### The density and transverse speed of sound of crystals of space group I4/mmm that contain copper

Below you will find 10 crystals of space group I4/mmm that contain copper. Their density and transverse speed of sound were calculated with PET-OMat-S, and UPET was the program used.

\begin{tabular}{lrr}
\hline
crystal & density (g/cm³) & transverse speed of sound (km/s) \\
\hline
BaCu2S2 & 5.6 & 2.386 \\
Zn4NiCu3 & 8.3 & 2.146 \\
Al2Ni5Cu & 7.5 & 3.332 \\
ZrCu2Si2 & 6.3 & 3.344 \\
Co3Cu2Pt2 & 13.0 & 2.497 \\
CoCu2 & 8.9 & 2.474 \\
NiCuSn & 8.9 & 2.327 \\
Ni2Cu2Ir & 12.0 & 2.412 \\
In8CoCuPd2 & 8.0 & 1.703 \\
AlCu3Pt4 & 14.9 & 2.040 \\
\hline
\end{tabular}

Within this table, knowing the transverse speed of sound of a crystal does not help to predict its density in any clear way. Even with almost the same transverse speed of sound, 2.386 km/s for BaCu2S2 and 2.412 km/s for Ni2Cu2Ir, these two crystals differ clearly in density, at 5.6 g/cm³ and 12.0 g/cm³.